**A comparison of Grüneisen parameter, linear thermal expansion coefficient at 300 K, entropy at 298 K and estimated Vickers hardness for crystals that contain arsenic**

In the following table I have gathered the Grüneisen parameter, linear thermal expansion coefficient at 300 K, entropy at 298 K and estimated Vickers hardness of 9 crystals that contain arsenic, which were obtained from r2SCAN calculations carried out in VASP.

```
crystal    structure  Grüneisen parameter at 300 K  linear thermal expansion at 300 K (×10⁻⁶/K)  entropy at 298 K (J/(K·mol of atoms))  estimated Vickers hardness (GPa)
Al3AsP2         Imm2                         0.574                                          3.6                                  22.28                              7.53
Al6As5N         P31m                         0.662                                          4.3                                  23.98                              7.63
Al3SbAsP          Cm                         0.561                                          3.9                                  26.65                              6.39
AlAs        P4_2/mnm                         0.550                                          4.1                                  27.24                              3.50
Ga3AsP2         Imm2                         0.773                                          5.4                                  27.63                              8.13
Al2SbAs          R3m                         0.670                                          5.0                                  29.27                              5.65
Ga3SbAsP          Cm                         0.762                                          5.9                                  32.17                              6.84
In3AsP2         Imm2                         0.671                                          5.0                                  33.89                              4.95
In4SbAs2P      P-42m                         0.627                                          5.0                                  38.42                              4.07
```

- The entropy at 298 K ranges from 22.28 J/(K·mol of atoms) for Al3AsP2, which has the lowest entropy at 298 K, up to 38.42 J/(K·mol of atoms) for In4SbAs2P, which has the highest entropy at 298 K.
- There is a tendency in the table for a larger linear thermal expansion coefficient at 300 K to go together with a higher entropy at 298 K, even if not every crystal fits it.
- An example that breaks the trend is Ga3AsP2, whose linear thermal expansion coefficient at 300 K of 5.4 ×10⁻⁶/K is larger than the 5.0 ×10⁻⁶/K of In3AsP2, but whose entropy at 298 K of 27.63 J/(K·mol of atoms) is lower than the 33.89 J/(K·mol of atoms) of In3AsP2.
- When only one element is changed down a group, as in Al3AsP2 22.28 J/(K·mol of atoms), Ga3AsP2 27.63 J/(K·mol of atoms), In3AsP2 33.89 J/(K·mol of atoms), the entropy at 298 K goes up at every step.
- The 5 crystals that contain aluminium have a mean entropy at 298 K of 25.88 J/(K·mol of atoms), compared with 33.03 J/(K·mol of atoms) for the rest.